Calculations with SevenNet-0 in SevenNet gave the formation energy and mean nearest-neighbour distance of 15 crystals of space group I4_1md shown in the table. The column for mean atomic mass is computed from the formula alone.

| crystal | formation energy (eV/atom) | mean atomic mass (u) | mean nearest-neighbour distance (Å) |
|---|---|---|---|
| PdF4 | −1.1097 | 36.5 | 1.92 |
| TaAs | −0.4764 | 127.9 | 2.63 |
| TiMoN | −0.9589 | 52.6 | 2.08 |
| GeSnO4 | −1.6322 | 42.6 | 1.93 |
| SnSiO4 | −2.0237 | 35.1 | 1.82 |
| ZrTaO4 | −2.9712 | 56.0 | 2.05 |
| YAgSeO | −1.4982 | 72.9 | 2.39 |
| ZrRuO4 | −2.0992 | 42.7 | 2.03 |
| Ga2TeS2 | −0.5902 | 66.2 | 2.36 |
| TiGeO4 | −2.3181 | 30.7 | 1.92 |
| VMoB2 | −0.7084 | 42.1 | 2.06 |
| LaInPb | −0.4062 | 153.6 | 3.05 |
| SiGeO4 | −2.1202 | 27.5 | 1.80 |
| PrAlSn | −0.5456 | 95.5 | 2.87 |
| Ti4CO | −1.2290 | 36.6 | 2.08 |

In most cases, the higher the formation energy, the larger the mean nearest-neighbour distance. One exception: formation energy is −2.0237 eV/atom for SnSiO4 and −2.9712 eV/atom for ZrTaO4, while mean nearest-neighbour distance is 1.82 Å for SnSiO4 and 2.05 Å for ZrTaO4, so the mean nearest-neighbour distance of SnSiO4 is smaller despite its higher formation energy. The 8 crystals that contain oxygen have a mean formation energy of −1.9865 eV/atom. For the others, the mean is −0.6851 eV/atom.